In the table below, 11 crystals that contain zirconium are listed together with their mean nearest-neighbour distance, Fermi velocity, density and density of states near the Fermi level, which were calculated with LDA using GPAW.

```
crystal   structure  mean nearest-neighbour distance (Å)  mean Fermi velocity (×10⁵ m/s)  density (g/cm³)  DOS within 0.2 eV of the Fermi level (states/eV per atom)
LuZrHf2        Pmm2                                3.096                            2.93             11.7                                                        0.7
ZrPd3    Cu3Au type                                2.781                            2.81             11.2                                                        0.3
ZrHf           R-3m                                3.101                            5.00             10.6                                                        1.4
YZrHf2         Pmm2                                3.108                            2.85              9.8                                                        0.8
ZrHfGe2      P4/mmm                                2.671                            4.26              9.0                                                        0.2
ZrInCu2     Heusler                                2.715                            7.03              9.0                                                        0.3
Zr2Cu        I4/mmm                                2.786                            4.25              7.5                                                        0.6
ZrAs      rock salt                                2.681                            7.48              7.2                                                        0.5
ZrTe2     CdI2 type                                2.852                            5.59              7.0                                                        0.3
ZrTiCN       P4/mmm                                2.198                            6.76              6.4                                                        0.3
ZrH2         I4/mmm                                2.049                            4.61              5.9                                                        0.2
```

A larger mean nearest-neighbour distance tends to go with a higher density of states near the Fermi level in this table. An exception is found in ZrTe2 and ZrAs: ZrTe2 has the larger mean nearest-neighbour distance of the two (2.852 Å against 2.681 Å), yet its density of states near the Fermi level is lower than that of ZrAs (0.3 states/eV per atom against 0.5 states/eV per atom). For LuZrHf2 and ZrHf, the mean nearest-neighbour distance is almost equal (3.096 Å and 3.101 Å), while the density of states near the Fermi level is clearly not (0.7 states/eV per atom and 1.4 states/eV per atom). The mean density of states near the Fermi level is 0.8 states/eV per atom among the 4 crystals that contain hafnium and 0.4 states/eV per atom among those that do not.